This memo covers 11 crystals that contain bismuth. Their band gaps were calculated with VASP using TPSS, and the results are tabulated below. All structures were first relaxed at the rev-vdW-DF2 level. The mean atomic mass is derived from the formula, not from the calculations.

| crystal | structure | mean atomic mass (u) | band gap (eV) |
|---|---|---|---|
| PdBi2 | I4/mmm | 174.8 | 0.000 |
| Mn2BiCl | P4mm | 88.6 | 0.000 |
| GeBiSbS4 | R3m | 75.9 | 0.000 |
| GeBiSbSe4 | R3m | 102.8 | 0.000 |
| TaBiTe4 | P-6m2 | 150.1 | 0.000 |
| Ge2BiSb3S8 | R3m | 69.7 | 0.201 |
| GeBiSb3Te7 | P3m1 | 128.3 | 0.229 |
| SnBiSbTe4 | R3m | 137.1 | 0.287 |
| MnBi2Se4 | R-3m | 112.7 | 0.576 |
| MnBi2Te4 | R-3m | 140.5 | 0.607 |
| MnBi2S4 | R-3m | 85.9 | 0.947 |

The mean atomic mass and the band gap do not appear to be related in any consistent way here. Splitting the table, the 4 crystals that contain manganese give a mean band gap of 0.532 eV and the others 0.102 eV. Where a single element is exchanged for its heavier group neighbour, the band gap goes up at some steps and down at others (MnBi2S4 0.947 eV, MnBi2Se4 0.576 eV, MnBi2Te4 0.607 eV).